# Mean nearest-neighbour distance and surface energy across films with (110) faces that contain phosphorus

Mean nearest-neighbour distance and surface energy, calculated with CHGNet 0.3.0 in the chgnet package, for 7 films with (110) faces that contain phosphorus. Values are below.

```
crystal      crystal structure    film  mean nearest-neighbour distance (Å)  surface energy (J/m²)
MnRhP4(110)               P2/m   7.3 Å                               2.2363                  0.559
GaP(110)           zinc blende   9.6 Å                               2.3525                  0.416
AlP(110)           zinc blende   5.8 Å                               2.3461                  0.583
InP(110)           zinc blende  10.4 Å                               2.5302                  0.203
WP2(110)                  C2/m   5.8 Å                               2.2923                  0.428
MgGeP2(110)              I-42d   8.2 Å                               2.3560                  0.517
RuP2(110)                 Pnnm   7.7 Å                               2.2701                  0.691
```

- Crystals with a larger mean nearest-neighbour distance mostly have a lower surface energy. Not without exceptions.
- AlP(110) and MnRhP4(110) go against this. Mean nearest-neighbour distance: 2.3461 Å for AlP(110), 2.2363 Å for MnRhP4(110). Surface energy: 0.583 J/m² for AlP(110), 0.559 J/m² for MnRhP4(110). So AlP(110) has the larger mean nearest-neighbour distance but the higher surface energy.
- For surface energy, RuP2(110) is at the top with 0.691 J/m² and InP(110) at the bottom with 0.203 J/m².